For each of 11 films with (110) faces, the table gives electron affinity and mean nearest-neighbour distance. These are r2SCAN results obtained with the unnamed code.

```
crystal           crystal structure                     film  electron affinity (eV)  mean nearest-neighbour distance (Å)
BaSe(110)                 rock salt                    6.9 Å                   2.206                                 3.25
CdSe(110)               zinc blende                    8.8 Å                   4.212                                 2.60
SnSeS(110)                     Imma                   10.6 Å                   5.197                                 2.57
BeSnSb2(110)                  I-42d                   19.2 Å                   4.545                                 2.54
La2SeNF(110)                   C2/m                   15.1 Å                   2.017                                 2.46
Li5Zn7Ag2P7(110)                  –  14 Å, Ag at the surface                   3.643                                 2.45
GaInP2(110)                  Pmn2_1                    7.1 Å                   3.312                                 2.42
CuCl(110)               zinc blende                    7.5 Å                   3.451                                 2.22
YSc3InN5(110)                  I4mm                    4.6 Å                   2.134                                 2.17
ZnCdO2(110)                  P4/mmm                    6.8 Å                   4.387                                 2.16
AlN(110)                zinc blende                   15.5 Å                   2.523                                 1.86
```

The largest electron affinity belongs to SnSeS(110), at 5.197 eV. The smallest belongs to La2SeNF(110), at 2.017 eV. The data show no clear dependence of mean nearest-neighbour distance on electron affinity. Of the crystals listed, 3 contain nitrogen. Their mean electron affinity is 2.225 eV, against 3.869 eV for the others.